Density of states near the Fermi level, formation energy and Fermi velocity of crystals of space group P4mm

The rows hold 10 crystals of space group P4mm. Their density of states near the Fermi level, formation energy and Fermi velocity are calculated values, obtained with PBEsol in Quantum ESPRESSO 7.5. The mean atomic masses need no calculation. The formulas fix them.

<table>
<tr><th>crystal</th><th>DOS within 0.2 eV of the Fermi level (states/eV per atom)</th><th>formation energy (eV/atom)</th><th>mean Fermi velocity (×10⁵ m/s)</th><th>mean atomic mass (u)</th></tr>
<tr><td>TiVMnNi</td><td>1.25</td><td>-0.2701</td><td>2.22</td><td>53.11</td></tr>
<tr><td>TiVMnCu</td><td>1.06</td><td>-0.1246</td><td>2.22</td><td>54.32</td></tr>
<tr><td>ScZrMnCo</td><td>0.81</td><td>-0.1559</td><td>2.67</td><td>62.51</td></tr>
<tr><td>NiCu2Ir</td><td>1.05</td><td>0.0770</td><td>2.78</td><td>94.50</td></tr>
<tr><td>TiTaAlRh</td><td>0.63</td><td>-0.4561</td><td>2.98</td><td>89.68</td></tr>
<tr><td>AlCoCuW</td><td>0.55</td><td>0.0424</td><td>3.66</td><td>83.33</td></tr>
<tr><td>TiCuAgRu</td><td>0.33</td><td>-0.1234</td><td>3.78</td><td>80.09</td></tr>
<tr><td>TiVMnRu</td><td>0.30</td><td>-0.4520</td><td>4.30</td><td>63.70</td></tr>
<tr><td>GaTlTeSe</td><td>0.41</td><td>-0.1005</td><td>6.49</td><td>120.17</td></tr>
<tr><td>AlGaPdPt</td><td>0.39</td><td>-0.7348</td><td>8.10</td><td>99.55</td></tr>
</table>

Density of states near the Fermi level and Fermi velocity run in opposite directions, as a rule. A higher density of states near the Fermi level mostly comes with a lower Fermi velocity. One exception is GaTlTeSe. Its density of states near the Fermi level is higher than that of TiCuAgRu, 0.41 states/eV per atom against 0.33 states/eV per atom. Yet its Fermi velocity is higher, 6.49 ×10⁵ m/s against 3.78 ×10⁵ m/s. Here too the tendency fails. The density of states near the Fermi level of AlGaPdPt (0.39 states/eV per atom) is higher than that of TiVMnRu (0.30 states/eV per atom), but the Fermi velocity of AlGaPdPt (8.10 ×10⁵ m/s) is higher than that of TiVMnRu (4.30 ×10⁵ m/s). The 4 crystals that contain manganese have a mean Fermi velocity of 2.85 ×10⁵ m/s. The others average 4.63 ×10⁵ m/s.